## Crystals of space group P3m1 that contain selenium, calculated band gaps

The table lists the band gaps of 13 crystals of space group P3m1 that contain selenium, calculated with r2SCAN in VASP. Structures had been relaxed with PBEsol before these calculations. The mean atomic mass is not calculated but follows from the formula.

| crystal | mean atomic mass (u) | band gap (eV) |
|---|---|---|
| Hg2TeSe | 151.9 | 0.000 |
| CdHgTeSe | 129.9 | 0.000 |
| Mg2Hg4Te3Se3 | 122.6 | 0.000 |
| PdPtTe2Se2 | 119.1 | 0.000 |
| CdPb2SeS2 | 111.7 | 0.879 |
| Mg2Cd4Te3Se3 | 93.2 | 0.968 |
| Zn2TeSe | 84.3 | 1.068 |
| CrCoTeSe | 79.4 | 0.000 |
| MgZnCd2Se4 | 78.8 | 1.579 |
| Mg2Zn4Te3Se3 | 77.5 | 1.231 |
| BaBeSe2 | 76.1 | 1.244 |
| ZnCdSeS | 72.2 | 1.195 |
| Zn2SeS | 60.4 | 2.017 |

The band gap drops steadily as one element is replaced by the next heavier member of its group (Mg2Zn4Te3Se3 1.231 eV, Mg2Cd4Te3Se3 0.968 eV, Mg2Hg4Te3Se3 0.000 eV). Mean atomic mass and band gap tend to run opposite ways: a higher mean atomic mass mostly means a smaller band gap. CdPb2SeS2 is an exception: its mean atomic mass is higher than that of CrCoTeSe (111.7 u against 79.4 u), yet its band gap is larger (0.879 eV against 0.000 eV). MgZnCd2Se4 is also an exception: its mean atomic mass is higher than that of ZnCdSeS (78.8 u against 72.2 u), yet its band gap, 1.579 eV, is larger than the 1.195 eV of ZnCdSeS. Averaged over the 5 crystals that contain zinc, the band gap is 1.418 eV. Over the others it is 0.386 eV.